**Table of band gaps for crystals that contain sulfur**

Please find below the band gaps of 8 crystals that contain sulfur, which I calculated with HSEsol in VASP. The structures were not relaxed in these calculations but had been relaxed with r2SCAN+D3(BJ) before. The mean atomic mass in the table is not a result of the calculations. It follows directly from the formula.

| crystal | structure | band gap (eV) | mean atomic mass (u) |
|---|---|---|---|
| Ta2MoSe4S2 | P3m1 | 0.0 | 93 |
| Hf2Sn2Se3S5 | Pm | 0.4 | 83 |
| Ta2WSe4S2 | P3m1 | 0.0 | 103 |
| Ta2SnSe4S2 | P3m1 | 0.0 | 96 |
| MoSnS4 | P-6m2 | 0.5 | 57 |
| Cd2SO4 | P2/c | 2.5 | 46 |
| Mo2Se3S | Pmn2_1 | 1.3 | 77 |
| WS2 | R3m | 1.5 | 83 |

The band gap and the mean atomic mass tend to move in opposite directions: crystals with a larger band gap mostly show a lower mean atomic mass. This does not hold for WS2 and MoSnS4. The band gap of WS2 is larger, at 1.5 eV against 0.5 eV, but its mean atomic mass is higher, at 83 u against 57 u. Of the crystals in the table, 3 contain tantalum. Their mean band gap is 0.0 eV, while that of the others is 1.2 eV.